**Calculated maximum gap near the Fermi level and distance to the site's neighbours for point defects in crystals that contain beryllium**

Listed below are the maximum gap near the Fermi level and distance to the site's neighbours of 6 point defects in crystals that contain beryllium, as calculated with PBEsol in VASP.

```
crystal     crystal structure                                                               defect  max. gap near the Fermi level (eV)  mean distance to neighbours (Å)
BeSiAs2                 I-42d                                            S-doped, cell of 32 atoms                                0.71                             2.27
ZnBe3O4                 I-42m  Li-doped, +0.5% biaxial strain in the (001) plane, cell of 40 atoms                                4.12                             1.86
BeO                  P4_2/mnm                                            B-doped, cell of 32 atoms                                6.72                             1.51
BeF2                   P6_222                                           Cu-doped, cell of 27 atoms                                4.60                             1.88
ZnBeSi2As4                I-4                                           In-doped, cell of 32 atoms                                1.03                             2.58
ZnBe3Te4                  R3m                                           Al-doped, cell of 32 atoms                                1.33                             2.63
```

Al-doped ZnBe3Te4 has the largest distance to the site's neighbours of all entries (2.63 Å), while B-doped BeO has the smallest (1.51 Å). On the whole, a larger maximum gap near the Fermi level tends to come with a smaller distance to the site's neighbours. An exception: Al-doped ZnBe3Te4 has a maximum gap near the Fermi level of 1.33 eV and S-doped BeSiAs2 one of 0.71 eV, so the maximum gap near the Fermi level of Al-doped ZnBe3Te4 is larger. Even so, the distance to the site's neighbours of Al-doped ZnBe3Te4 (2.63 Å) is larger than that of S-doped BeSiAs2 (2.27 Å). Splitting the table helps here: the 3 crystals that contain zinc have an average distance to the site's neighbours of 2.36 Å, the other crystals one of 1.89 Å.